We calculated the layer spacing, band gap, energy above the bulk and mean nearest-neighbour distance of 8 sheets that contain cadmium with rev-vdW-DF2, using VASP. The results are given in the table.

```
crystal      form  layer spacing (Å)  band gap (eV)  energy above the bulk (J/m²)  mean nearest-neighbour distance (Å)
CdCl2    3 layers              5.881           3.51                          0.20                                2.656
CdBr2    3 layers              6.336           2.80                          0.20                                2.803
CdPbBr4  2 layers              6.319           2.68                          0.19                                2.859
MnCdCl4  2 layers              5.857           1.84                          0.21                                2.559
CdPbO2   2 layers              4.082           1.18                          0.35                                2.255
CdSnSeS  2 layers              7.926           0.74                          0.34                                2.618
CdCoCl4  2 layers              5.761           0.37                          0.22                                2.479
CdGeSe2  2 layers              7.811           0.00                          0.38                                2.605
```

CdPbBr4 has the largest mean nearest-neighbour distance, at 2.859 Å, and CdPbO2 the smallest, at 2.255 Å. Where the mean nearest-neighbour distance is larger, the energy above the bulk is usually lower. The tendency does not hold for CdSnSeS and MnCdCl4. Although the mean nearest-neighbour distance of CdSnSeS is larger (2.618 Å against 2.559 Å), its energy above the bulk is higher (0.34 J/m² against 0.21 J/m²). CdGeSe2 and CdCoCl4 likewise depart from the trend. Of the two, CdGeSe2 has the larger mean nearest-neighbour distance (2.605 Å and 2.479 Å). The energy above the bulk of CdGeSe2 (0.38 J/m²) is nonetheless higher than that of CdCoCl4 (0.22 J/m²).